# Density and mean nearest-neighbour distance of crystals of two elements

Calculations with PET-MAD-S 1.6 in UPET 0.3.1 give the density and mean nearest-neighbour distance of the 13 crystals of two elements listed in the table below.

```
crystal   structure  density (g/cm³)  mean nearest-neighbour distance (Å)
Al2Ni          C2/m              4.7                               2.4752
AlN        P4_2/mnm              3.1                               1.8621
TaP       NiAs type             11.3                               2.5256
Si5Pb3         Amm2              5.9                               2.5044
LiPd        WC type              6.8                               2.6128
La5Pb3     P6_3/mcm              7.8                               3.3184
SiO2            R32              2.1                               1.6138
SiC            Fmmm              2.9                               1.7450
Th3Na    Cu3Au type              9.6                               3.5336
LiO        P6_3/mmc              2.4                               1.7807
SiGe7            R3              5.4                               2.4175
Zn3P2         P-3m1              5.2                               2.4628
MgPt          P2_13             11.4                               2.6594
```

A higher density mostly goes together with a larger mean nearest-neighbour distance in this table, although some crystals depart from this. Compare TaP with La5Pb3. The density is 11.3 g/cm³ for TaP and 7.8 g/cm³ for La5Pb3, so that of TaP is higher. Even so, the mean nearest-neighbour distance of TaP, 2.5256 Å, is smaller than that of La5Pb3, 3.3184 Å. The density spans a range from 2.1 g/cm³ for SiO2 up to 11.4 g/cm³ for MgPt. If we separate the 4 crystals that contain silicon from the rest, the mean density is 4.1 g/cm³ in the first group and 6.9 g/cm³ in the second.